Project table of point defects in crystals that contain niobium with distance to the site's neighbours and change in volume per atom

The table below lists the distance to the site's neighbours and change in volume per atom of 10 point defects in crystals that contain niobium, all calculated with PBE+D3(BJ) in VASP 6.6.1.

```
crystal     crystal structure                                            defect  mean distance to neighbours (Å)  change in volume (%)
NbMo3S8                  Imm2                                           12.5% N                             2.00                  -1.4
Nb2SeO3                  P3m1    25% Ta, −3% biaxial strain in the (0001) plane                             2.05                   0.2
NbWS4                   P-6m2                                            25% Cl                             2.51                   0.5
ZrHfNbS6                   Cm                                           8.33% P                             2.52                  -0.1
NbMoSe4                 P-6m2                                          2.78% As                             2.58                  -0.4
NbSn2S6                 P-3m1                                            25% In                             2.59                  -0.6
NbSnSe2S2                P3m1                        Sb-doped, cell of 24 atoms                             2.85                   0.9
Nb2TeSe3                 P3m1  16.7% Sb, +1% biaxial strain in the (0001) plane                             2.91                   0.7
NbWTe2Se2                P3m1                        Bi-doped, cell of 24 atoms                             2.91                   3.8
NbInTe2Se2               P2/m                                           12.5% I                             3.05                   2.6
```

Crystals with a larger change in volume per atom tend to have a larger distance to the site's neighbours as well, though this is a tendency and not a strict rule. An exception to watch for is Nb2SeO3 with 25% Ta. Its change in volume per atom of 0.2 % is above the -0.6 % of NbSn2S6 with 25% In, and still its distance to the site's neighbours (2.05 Å) is smaller than that of NbSn2S6 with 25% In (2.59 Å). The change in volume per atom ranges from -1.4 % for NbMo3S8 with 12.5% N up to 3.8 % for Bi-doped NbWTe2Se2. Averaged over the 3 crystals that contain tellurium, the change in volume per atom is 2.4 %, compared with -0.1 % for the remaining ones.